Here are 6 point defects in crystals that contain oxygen, each with its pair interaction energy and maximum gap near the Fermi level. The numbers come from calculations with HSE06, run in the unnamed code.

```
crystal   crystal structure                                       defect  pair interaction energy, negative for attraction (eV)  max. gap near the Fermi level (eV)
GaAgO2                 R-3m   close pair of Al dopants, cell of 52 atoms                                                 -0.015                               2.161
LuVO4                I4_1/a  middle pair of Se dopants, cell of 24 atoms                                                 -1.617                               2.467
LiC2O2                 C2/m      far pair of P dopants, cell of 50 atoms                                                 -2.606                               2.792
Ca2Ta2O7              Fd-3m    close pair of S dopants, cell of 44 atoms                                                 -0.555                               2.803
BeO                wurtzite    close pair of P dopants, cell of 32 atoms                                                 -4.804                               3.942
Mg2GeO4              spinel     far pair of Cd dopants, cell of 56 atoms                                                  0.052                               4.075
```

Sorting the crystals by pair interaction energy does not sort them by maximum gap near the Fermi level in any recognisable way. The pair interaction energy is highest for Mg2GeO4 (far pair of Cd dopants) (0.052 eV) and lowest for BeO (close pair of P dopants) (-4.804 eV).